## Data set on films that contain aluminium, with work function, mean nearest-neighbour distance and density of states near the Fermi level

The table lists work function, mean nearest-neighbour distance and density of states near the Fermi level for 7 films that contain aluminium, all calculated with PBEsol in Quantum ESPRESSO.

```
crystal         crystal structure                     film  work function (eV)  mean nearest-neighbour distance (Å)  DOS within 0.2 eV of the Fermi level (states/eV per atom)
Ti5Al2Ge8(010)                  –  11 Å, Al at the surface               4.476                                 2.59                                                       0.71
Zr2Al3Ir5(110)                  –  11 Å, Zr at the surface               3.895                                 2.58                                                       0.49
SrAl2(11-20)               P6/mmm                    9.3 Å               3.699                                 2.89                                                       0.72
HfAlPd(110)          half-Heusler                    8.7 Å               3.975                                 2.56                                                       1.04
Ti2TaAl3(110)                Pmmm                    4.6 Å               4.587                                 2.74                                                       1.40
Al2BSbAs2(010)                  –  11 Å, Sb at the surface               3.892                                 2.26                                                       0.19
Al2Cu(110)           antifluorite                    8.1 Å               4.597                                 2.48                                                       0.48
```

In most pairs of crystals, the one with the higher density of states near the Fermi level also had the larger mean nearest-neighbour distance. HfAlPd(110) and Ti5Al2Ge8(010) did not fit the tendency. HfAlPd(110) had the higher density of states near the Fermi level, 1.04 states/eV per atom against 0.71 states/eV per atom, and still the smaller mean nearest-neighbour distance, 2.56 Å against 2.59 Å. Of the crystals listed, Ti2TaAl3(110) had the highest density of states near the Fermi level, 1.40 states/eV per atom, and Al2BSbAs2(010) the lowest density of states near the Fermi level, 0.19 states/eV per atom.